### Table of volume per atom and density across crystals that contain antimony

Using PBE in Quantum ESPRESSO 7.5, we computed the volume per atom and density of 10 crystals that contain antimony. The table summarizes what came out. The mean atomic mass follows from the formula, so it does not depend on the method used.

```
crystal              volume per atom (Å³)  mean atomic mass (u)  density (g/cm³)
Hg3Sb2 (Pn-3m)                       33.1                169.06            8.494
Hf3W3Sb2 (R32)                       18.9                166.31           14.634
InBSbP (P3m1)                        20.8                 69.59            5.556
SbO (Pm-3m)                          17.2                 68.88            6.661
Ga2SbN (P-4m2)                       19.6                 68.80            5.829
ScVSbP (P6_3mc)                      18.7                 62.16            5.525
Ba2CuSb2O6 (I4/mmm)                  16.7                 61.61            6.122
Y2BiSbO7 (Imma)                      14.2                 56.41            6.618
CoSbO4 (I-4m2)                       12.0                 40.78            5.626
B4SbP3 (P-43m)                       13.2                 32.24            4.050
```

The largest volume per atom in the table belongs to Hg3Sb2, and the smallest volume per atom belongs to CoSbO4. The table shows a positive tendency between volume per atom and mean atomic mass. A larger volume per atom mostly comes with a higher mean atomic mass. When InBSbP and Hf3W3Sb2 are compared, the tendency is reversed: InBSbP has the larger volume per atom, 20.8 Å³ against 18.9 Å³, yet its mean atomic mass is lower, 69.59 u against 166.31 u. For the 4 crystals that contain oxygen, the mean volume per atom comes to 15.0 Å³. For all others it comes to 20.7 Å³. Compare Hf3W3Sb2 (volume per atom 18.9 Å³) with ScVSbP (volume per atom 18.7 Å³). The volume per atom is nearly the same, yet the mean atomic mass is 166.31 u in one case and 62.16 u in the other.